For 6 crystals of space group P-43m, the minimum direct gaps were calculated with LDA, using Elk, and are given below. All crystals were taken in structures that had already been relaxed with PBE. Unlike the other columns, the mean atomic mass followed directly from the chemical formula.

```
crystal  mean atomic mass (u)  minimum direct gap (eV)
B4PN3                      15                    1.685
SnC7                       25                    1.453
VCu3S4                     46                    1.301
NbCu3S4                    51                    2.054
TaCu3S4                    62                    2.292
GaIn3P4                    67                    0.401
```

Within this table, no clear connection was found between the mean atomic mass of a crystal and its minimum direct gap.